In Quantum ESPRESSO 7.5, with PBE, the defect formation energy and density of states near the Fermi level were calculated for 10 point defects in crystals that contain carbon, and the table reports the results.

| crystal | crystal structure | defect | defect formation energy (eV) | DOS within 0.4 eV of the Fermi level (states/eV per atom) |
|---|---|---|---|---|
| TiNbCN | P4/mmm | Ti-on-Nb antisite, cell of 32 atoms | −1.0 | 0.396 |
| TaWCN | Pmm2 | N-on-C antisite, cell of 32 atoms | −0.7 | 0.085 |
| TaNb2C3 | Immm | Ta-on-Nb antisite, cell of 30 atoms | −0.1 | 0.351 |
| Nb2AlC | P6_3/mmc | Nb-on-Al antisite, cell of 32 atoms | 1.3 | 0.432 |
| Hf4CS2N | P-3m1 | B interstitial, cell of 33 atoms | 1.7 | 0.254 |
| Ti4AlInC2 | P-6m2 | In interstitial, cell of 33 atoms | 2.0 | 0.385 |
| Si5C | C2/m | Si vacancy (site 3 of 5), cell of 23 atoms | 2.7 | 0.225 |
| Si4GeSnC4 | P3m1 | C vacancy (site 3 of 4), cell of 29 atoms | 2.8 | 0.169 |
| TiVC2 | R-3m | C interstitial, cell of 29 atoms | 2.9 | 0.365 |
| Nb4CN3 | Cm | Nb vacancy (next to 1 C and 5 N), cell of 23 atoms | 3.4 | 0.362 |

- Among these crystals, the Nb-on-Al antisite in Nb2AlC has the highest density of states near the Fermi level, at 0.432 states/eV per atom, while the N-on-C antisite in TaWCN has the lowest, at 0.085 states/eV per atom.
- In this table, the density of states near the Fermi level and the defect formation energy show no clear relation.
- Averaged over the 4 crystals that contain niobium, the density of states near the Fermi level comes to 0.385 states/eV per atom. For the others the mean is 0.247 states/eV per atom.